Table of density of states near the Fermi level and work function for films that contain germanium

The 17 films that contain germanium below are listed with their density of states near the Fermi level and work function, computed by PBEsol in SIESTA 5.4.2. All calculations use structures previously relaxed with PBE.

\begin{tabular}{lrrrr}
\hline
crystal & crystal structure & film & DOS within 0.2 eV of the Fermi level (states/eV per atom) & work function (eV) \\
\hline
NiGe(010) & Pmmn & 10.1 Å & 0.41 & 4.466 \\
ZrNiGe2(100) & Pmn2\_1 & 5.9 Å & 0.58 & 4.091 \\
TiCuGe(100) & Cmcm & 5.6 Å & 0.82 & 3.967 \\
Ge3Sn4(001) & C2/m & 18.5 Å & 0.48 & 4.130 \\
MoSiGe(010) & Cmmm & 4.0 Å & 1.28 & 4.451 \\
Ba3Al3SiGe2(10-10) & R32 & 6.6 Å & 0.38 & 2.806 \\
HfPtGe2(100) & Pmn2\_1 & 7.7 Å & 0.63 & 4.282 \\
GeSn(100) & Pmm2 & 15.3 Å, H-capped & 0.01 & 4.265 \\
Pt4SiGe(010) & C2/m & 8.0 Å & 0.52 & 4.992 \\
WGe2(100) & I4/mmm & 6.7 Å & 0.75 & 4.660 \\
LiGe(110) & I4\_1/a & 7.0 Å & 0.32 & 3.466 \\
SnGeSiC(11-20) & R3m & 5.7 Å & 0.47 & 4.750 \\
MnGe(001) & P2\_13 & 9.5 Å & 0.69 & 4.257 \\
Si6GeC(010) & Cm & 9.3 Å & 0.27 & 4.800 \\
GePb2C(10-10) & P6\_3mc & 3.6 Å & 0.17 & 4.156 \\
NiPdSiGe(110) & Pmm2 & 9.4 Å & 0.28 & 4.668 \\
Si2GeSnC2(010) & Cm & 5.2 Å & 0.41 & 4.894 \\
\hline
\end{tabular}

Of the crystals listed, Pt4SiGe(010) has the largest work function (4.992 eV) and Ba3Al3SiGe2(10-10) the smallest (2.806 eV). No clear relation between density of states near the Fermi level and work function appears in this table.